### Surface energy and band gap across films with (010) faces

For 9 films with (010) faces, the surface energy and band gap were calculated with LDA, using VASP. The results are collected in the table that follows.

```
crystal        crystal structure    film  surface energy (J/m²)  band gap (eV)
Pb2SeS(010)                 C2/m   4.2 Å                  0.345            1.5
TiO(010)                    C2/m   6.1 Å                  1.564            0.0
CsPbBr3(010)                Pnma   9.0 Å                  0.261            3.0
GeSe2(010)                  Fdd2   9.7 Å                  0.410            1.3
GaB2AsN2(010)                 Cm   4.5 Å                  0.988            0.0
V2O5(010)                   Pmmn  11.6 Å                  0.824            0.7
NbWB2(010)                  Amm2   8.0 Å                  4.379            0.0
WP2(010)                  Cmc2_1  16.6 Å                  1.825            0.0
AgSe(010)                   C2/c   8.2 Å                  0.770            0.0
```

Among these crystals, NbWB2(010) has the highest surface energy, at 4.379 J/m², and CsPbBr3(010) the lowest, at 0.261 J/m². Crystals with a higher surface energy tend, on the whole, to have a smaller band gap. One departure from the rule concerns V2O5(010) and AgSe(010). Although V2O5(010) has the higher surface energy (0.824 J/m², compared with 0.770 J/m²), its band gap of 0.7 eV is larger than the 0.0 eV of AgSe(010). A mean surface energy of 0.508 J/m² is found for the 3 entries that contain selenium, compared with 1.640 J/m² for the rest.